### Calculated band gap, ionisation energy and surface energy for films with (001) faces that contain sulfur

Calculations with r2SCAN in the unnamed code supplied the band gap, ionisation energy and surface energy for the 11 films with (001) faces that contain sulfur listed here.

| crystal | crystal structure | film | band gap (eV) | ionisation energy (eV) | surface energy (J/m²) |
|---|---|---|---|---|---|
| Ag2SO3(001) | P2_1/c | 4.7 Å | 2.746 | 6.1 | 0.4 |
| Bi2SO2(001) | Pnnm | 5.7 Å | 0.394 | 5.0 | 0.9 |
| BaTiS4(001) | C2/c | 5.6 Å | 1.843 | 5.4 | 0.2 |
| Li2SO4(001) | P2_1/c | 7.9 Å | 6.549 | 7.3 | 0.3 |
| PbS(001) | rock salt | 11.9 Å | 1.764 | 4.6 | 0.2 |
| CaSO4(001) | Cmcm | 10.5 Å | 6.320 | 7.4 | 0.4 |
| RuS2(001) | Pnnm | 9.0 Å | 0.145 | 5.0 | 1.6 |
| MgNb2S4(001) | Pnnm | 8.4 Å | 0.164 | 4.3 | 1.6 |
| Ba2SrS3(001) | Immm | 13.2 Å | 2.438 | 3.9 | 0.7 |
| TaInSe2S2(001) | P2_1/c | 9.5 Å | 0.431 | 5.1 | 0.1 |
| KNa2SbS4(001) | I-42m | 11.7 Å | 2.737 | 6.4 | 0.2 |

The highest ionisation energy in the table belongs to CaSO4(001) (7.4 eV), the lowest to Ba2SrS3(001) (3.9 eV). Broadly speaking, ionisation energy and band gap increase together in this table.

The trend fails for Bi2SO2(001) against Ba2SrS3(001): Bi2SO2(001) leads in ionisation energy (5.0 eV against 3.9 eV), but its band gap is smaller (0.394 eV against 2.438 eV). Separating out the 4 crystals that contain oxygen gives an average ionisation energy of 6.5 eV for this group and 5.0 eV for all others.